Longitudinal speed of sound, Young's modulus and transverse speed of sound of crystals that contain sulfur

Calculation setup: Stillinger-Weber, code LAMMPS 22 Jul 2025. The table gives longitudinal speed of sound, Young's modulus and transverse speed of sound for 12 crystals that contain sulfur.

| crystal | structure | longitudinal speed of sound (km/s) | Young's modulus (GPa) | transverse speed of sound (km/s) |
|---|---|---|---|---|
| Cd3HgTe3S | Pm | 3.44 | 54.22 | 1.8 |
| Cd3HgTe3S | R3m | 3.45 | 55.29 | 1.8 |
| Cd10Te8SeS | Pm | 3.59 | 56.73 | 1.9 |
| ZnHg3S4 | P6_3mc | 3.73 | 59.21 | 1.8 |
| ZnS | P6_3mc | 5.17 | 60.94 | 2.3 |
| Cd3HgTeSeS2 | Amm2 | 3.87 | 70.54 | 2.1 |
| Cd5Se4S | Imm2 | 4.21 | 82.57 | 2.4 |
| ZnCd2HgS4 | P1 | 4.48 | 83.64 | 2.4 |
| Zn4TeSe2S | Pm | 4.96 | 88.44 | 2.6 |
| Zn4TeSe2S | Amm2 | 4.95 | 89.63 | 2.6 |
| Cd3HgS4 | P-43m | 4.49 | 92.44 | 2.6 |
| CdS | P6_3mc | 4.91 | 101.89 | 2.9 |

There is a positive tendency between longitudinal speed of sound and transverse speed of sound. Where the longitudinal speed of sound is higher, the transverse speed of sound is mostly higher too. The tendency breaks for ZnS and Cd3HgS4. Although the longitudinal speed of sound of ZnS (5.17 km/s) is higher than that of Cd3HgS4 (4.49 km/s), the transverse speed of sound of ZnS (2.3 km/s) is lower than that of Cd3HgS4 (2.6 km/s). Splitting the table, the 6 crystals that contain mercury average 3.91 km/s in longitudinal speed of sound, against 4.63 km/s for all others.